**Maximum shift of a host atom and defect formation energy for point defects in crystals that contain indium**

For 13 point defects in crystals that contain indium, the table reports maximum shift of a host atom and defect formation energy. All entries come from MACE-MPA-0 calculations run in MACE 0.3.16.

| crystal | crystal structure | defect | max. shift of a host atom (Å) | defect formation energy (eV) |
|---|---|---|---|---|
| In2SiGeO7 | Cm | Si-on-In antisite, cell of 33 atoms | 0.983 | −1.4 |
| AlInCdO4 | R3m | In-on-Cd antisite, cell of 28 atoms | 0.145 | −0.7 |
| AlGaIn2O6 | R3 | Li interstitial, cell of 41 atoms | 0.374 | −0.1 |
| GaIn3As3P | Pmm2 | In-on-Ga antisite, cell of 32 atoms | 0.132 | 0.2 |
| Al3In | R-3m | Al vacancy, −1.5% biaxial strain in the (111) plane, cell of 35 atoms | 0.249 | 0.3 |
| Al2Ga3InP6 | P3m1 | In-on-Ga antisite (site 2 of 3), cell of 36 atoms | 0.139 | 0.5 |
| In4SbP3 | I-42m | H interstitial, cell of 33 atoms | 0.801 | 0.9 |
| Ga3InSb3As | Amm2 | Ga vacancy (next to 2 As and 2 Sb), cell of 31 atoms | 0.278 | 1.3 |
| GaIn3Sb2As2 | R3m | Ga vacancy, cell of 31 atoms | 0.307 | 1.4 |
| AlInSbAs | Pmm2 | Al interstitial, cell of 33 atoms | 0.109 | 1.8 |
| AlGa2In2As5 | R3m | In-on-As antisite (next to 1 Al and 3 In), cell of 40 atoms | 0.232 | 2.0 |
| AlInAs2 | P-4m2 | Al vacancy, −2.4% biaxial strain in the (001) plane, cell of 31 atoms | 0.228 | 2.6 |
| ScGa2InO6 | P-3m1 | O vacancy (next to 1 Ga and 3 In), cell of 29 atoms | 0.233 | 4.5 |

Between maximum shift of a host atom and defect formation energy, the table shows no evident link. The O vacancy in ScGa2InO6 has the highest defect formation energy in the table, at 4.5 eV, and the Si-on-In antisite in In2SiGeO7 the lowest, at −1.4 eV. The defects are neutral, and their energies are for atoms exchanged with the pure elements.